Band gap, estimated Vickers hardness and transverse speed of sound calculated for crystals with the zinc-blende structure

The table below lists the band gap, estimated Vickers hardness and transverse speed of sound of 11 crystals with the zinc-blende structure, all calculated with r2SCAN in the unnamed plane-wave code.

| crystal | band gap (eV) | estimated Vickers hardness (GPa) | transverse speed of sound (km/s) |
|---|---|---|---|
| SiC | 1.71 | 30.68 | 7.94 |
| SiSn | 0.77 | 6.34 | 3.06 |
| AlP | 1.93 | 7.79 | 4.69 |
| AlAs | 1.81 | 6.79 | 3.49 |
| GeC | 1.90 | 24.47 | 5.24 |
| SnC | 0.97 | 13.95 | 3.70 |
| InN | 0.00 | 8.32 | 2.82 |
| GaAs | 0.96 | 7.20 | 3.01 |
| GeSn | 0.00 | 5.46 | 2.55 |
| GaSb | 0.41 | 5.25 | 2.51 |
| AlSb | 1.51 | 4.91 | 2.78 |

No uniform trend of the band gap accompanies the steps down the group in SiC 1.71 eV, GeC 1.90 eV, SnC 0.97 eV. Crystals with a higher transverse speed of sound tend to have a larger band gap as well. Compared with AlSb, SiSn has a higher transverse speed of sound (3.06 km/s vs. 2.78 km/s) and still a smaller band gap (0.77 eV vs. 1.51 eV), contrary to the trend. On average, crystals that contain aluminium (3 of them) show a band gap of 1.75 eV, and the others one of 0.84 eV.